Table of maximum shift of a host atom, defect formation energy and maximum gap near the Fermi level for aluminium vacancies in crystals that contain phosphorus

The table lists maximum shift of a host atom, defect formation energy and maximum gap near the Fermi level for 11 aluminium vacancies in crystals that contain phosphorus. All values were calculated at the PBEsol level with the unnamed plane-wave code.

```json
[
  {"crystal": "GaAlP2", "crystal structure": "R3m", "defect": "Al vacancy, cell of 27 atoms", "max. shift of a host atom (Å)": 0.55, "defect formation energy (eV)": 3.023, "max. gap near the Fermi level (eV)": 0.4},
  {"crystal": "Al2AsP", "crystal structure": "Cm", "defect": "Al vacancy (site 1 of 6), cell of 47 atoms", "max. shift of a host atom (Å)": 0.40, "defect formation energy (eV)": 4.779, "max. gap near the Fermi level (eV)": 1.1},
  {"crystal": "AlIn2SbP2", "crystal structure": "Imm2", "defect": "Al vacancy, cell of 29 atoms", "max. shift of a host atom (Å)": 0.61, "defect formation energy (eV)": 2.603, "max. gap near the Fermi level (eV)": 0.3},
  {"crystal": "AlInP2", "crystal structure": "Pmc2_1", "defect": "Al vacancy, cell of 31 atoms", "max. shift of a host atom (Å)": 0.34, "defect formation energy (eV)": 4.953, "max. gap near the Fermi level (eV)": 1.2},
  {"crystal": "Al6Sb3AsP2", "crystal structure": "Pmm2", "defect": "Al vacancy (site 6 of 6), cell of 47 atoms", "max. shift of a host atom (Å)": 0.48, "defect formation energy (eV)": 3.020, "max. gap near the Fermi level (eV)": 0.3},
  {"crystal": "Al3Ga2InAs2P4", "crystal structure": "P1", "defect": "Al vacancy (site 3 of 3), cell of 35 atoms", "max. shift of a host atom (Å)": 0.58, "defect formation energy (eV)": 4.326, "max. gap near the Fermi level (eV)": 0.8},
  {"crystal": "Al2In3P5", "crystal structure": "Imm2", "defect": "Al vacancy, cell of 29 atoms", "max. shift of a host atom (Å)": 0.39, "defect formation energy (eV)": 4.849, "max. gap near the Fermi level (eV)": 1.1},
  {"crystal": "AlPO4", "crystal structure": "I-4", "defect": "Al vacancy, −1% biaxial strain in the (001) plane, cell of 29 atoms", "max. shift of a host atom (Å)": 0.41, "defect formation energy (eV)": 13.621, "max. gap near the Fermi level (eV)": 4.7},
  {"crystal": "Al2In2AsP3", "crystal structure": "Cm", "defect": "Al vacancy (next to 4 P), +0.5% biaxial strain in the (001) plane, cell of 31 atoms", "max. shift of a host atom (Å)": 0.32, "defect formation energy (eV)": 4.920, "max. gap near the Fermi level (eV)": 1.3},
  {"crystal": "Al4As3P", "crystal structure": "Amm2", "defect": "Al vacancy (next to 3 As and 1 P), cell of 63 atoms", "max. shift of a host atom (Å)": 0.28, "defect formation energy (eV)": 4.360, "max. gap near the Fermi level (eV)": 1.0},
  {"crystal": "Al4GaInAs2P4", "crystal structure": "C2", "defect": "Al vacancy (site 4 of 4), cell of 47 atoms", "max. shift of a host atom (Å)": 0.44, "defect formation energy (eV)": 4.349, "max. gap near the Fermi level (eV)": 1.1}
]
```

In this table, the maximum shift of a host atom tends to drop as the defect formation energy rises. The tendency does not hold for the Al vacancy in AlPO4 compared with the Al vacancy in Al4As3P. The Al vacancy in AlPO4 has the higher defect formation energy, 13.621 eV against 4.360 eV. Its maximum shift of a host atom of 0.41 Å is still larger than the 0.28 Å of the Al vacancy in Al4As3P. The Al vacancy in Al3Ga2InAs2P4 has a defect formation energy of 4.326 eV and the Al vacancy in Al4GaInAs2P4 one of 4.349 eV. Their maximum shift of a host atom values, 0.58 Å and 0.44 Å, lie well apart.